Calculated minimum optical phonon frequency, lattice parameter a and shear modulus of crystals of space group Immm that contain sulfur

Using VASP 6.6.1 with PBEsol, the minimum optical phonon frequency, lattice parameter a and shear modulus were calculated for 6 crystals of space group Immm that contain sulfur, and the results are gathered in the table.

| crystal | min. optical phonon at Γ (cm⁻¹) | a (Å) | shear modulus (GPa) |
|---|---|---|---|
| SnPb2Se2S | -88 | 4.223 | 31.33 |
| Cs2PtS2 | 48 | 3.684 | 17.60 |
| Sc2TeS2 | 49 | 3.854 | 32.11 |
| Ba5Se4S | 49 | 4.598 | 23.33 |
| Ca5Se4S | 79 | 4.119 | 35.89 |
| Mg5Se4S | 89 | 3.812 | 46.21 |

- The minimum optical phonon frequency spans from -88 cm⁻¹ for SnPb2Se2S up to 89 cm⁻¹ for Mg5Se4S.
- There is a general trend for the shear modulus to be higher where the minimum optical phonon frequency is higher.
- Cs2PtS2 does not fit this tendency: its minimum optical phonon frequency is higher than that of SnPb2Se2S (48 cm⁻¹ against -88 cm⁻¹), yet its shear modulus is lower (17.60 GPa against 31.33 GPa).

In the phonon table, negative frequencies stand for imaginary ones, so any structure that shows them is not stable in the form listed.